Calculated Young's modulus, elastic constant C12 and density of states near the Fermi level of crystals of space group P4/mmm

The following table gives the Young's modulus, elastic constant C12 and density of states near the Fermi level of 11 crystals of space group P4/mmm, as calculated in VASP with r2SCAN.

```
crystal   Young's modulus (GPa)  C12 (GPa)  DOS within 0.2 eV of the Fermi level (states/eV per atom)
ZrAlC2                    274.3        130                                                       0.59
ZrTaSi2                   166.4        151                                                       0.48
NiAu2Sn                    61.5        130                                                       0.59
CoNi                      242.4         64                                                       0.69
HfTiN2                    455.1        213                                                       0.40
NbMoC2                    490.2        262                                                       0.45
ZrAl                      153.9         80                                                       0.68
LaPt2Sn                    61.3        103                                                       0.44
TaNbSi2                   191.5        180                                                       0.59
ZrMoCN                    427.3        254                                                       0.45
Al4Ni3Ag                  182.2        134                                                       0.31
```

The highest Young's modulus in the table belongs to NbMoC2 (490.2 GPa), and the lowest belongs to LaPt2Sn (61.3 GPa). The elastic constant C12 and the Young's modulus mostly move in the same direction. A crystal with a higher elastic constant C12 usually also has a higher Young's modulus. Compare NiAu2Sn and CoNi: the elastic constant C12 is higher for NiAu2Sn (130 GPa as opposed to 64 GPa), yet the Young's modulus of NiAu2Sn is lower, at 61.5 GPa against 242.4 GPa. Of the crystals in the table, 3 contain carbon. Their mean Young's modulus is 397.3 GPa, while the remaining crystals average 189.3 GPa.